**Results for sulfur vacancies: maximum shift of a host atom and maximum gap near the Fermi level**

For 12 sulfur vacancies, the table gives the maximum shift of a host atom and maximum gap near the Fermi level, all calculated in tblite at the GFN1-xTB level.

| crystal | crystal structure | defect | max. shift of a host atom (Å) | max. gap near the Fermi level (eV) |
|---|---|---|---|---|
| WS2 | P6_3/mmc | S vacancy, +2.4% biaxial strain in the (0001) plane, cell of 23 atoms | 0.072 | 0.214 |
| W3MoS8 | P-6m2 | S vacancy (site 2 of 4), cell of 47 atoms | 0.074 | 0.203 |
| W4Se5S3 | Cm | S vacancy (site 3 of 3), cell of 23 atoms | 0.114 | 0.234 |
| WMoSeS3 | P3m1 | S vacancy (site 2 of 6), cell of 35 atoms | 0.137 | 0.666 |
| W3MoSe5S3 | P3m1 | S vacancy (site 2 of 3), cell of 35 atoms | 0.138 | 0.515 |
| WSeS | R3m | S vacancy, cell of 35 atoms | 0.140 | 0.948 |
| W3MoSeS7 | P3m1 | S vacancy (site 7 of 7), cell of 47 atoms | 0.148 | 0.284 |
| W4SeS7 | – | S vacancy (site 1 of 3), sheet, cell of 35 atoms | 0.158 | 1.400 |
| WMoSe2S2 | P3m1 | S vacancy (site 1 of 4), cell of 35 atoms | 0.175 | 0.501 |
| W3MoSe2S6 | Cm | S vacancy (site 5 of 6), cell of 35 atoms | 0.182 | 0.799 |
| WMo3Se5S3 | P3m1 | S vacancy (site 1 of 3), cell of 35 atoms | 0.197 | 0.679 |
| MoSeS | – | S vacancy, sheet, cell of 35 atoms | 0.220 | 0.867 |

The S vacancy in MoSeS comes out on top for maximum shift of a host atom with 0.220 Å, while the S vacancy in WS2 sits at the bottom with 0.072 Å. There is a general tendency here: the maximum gap near the Fermi level is mostly larger where the maximum shift of a host atom is larger. The S vacancy in W3MoSeS7 doesn't follow this tendency: its maximum shift of a host atom is larger than that of the S vacancy in WMoSeS3 (0.148 Å against 0.137 Å), yet its maximum gap near the Fermi level is smaller (0.284 eV against 0.666 eV).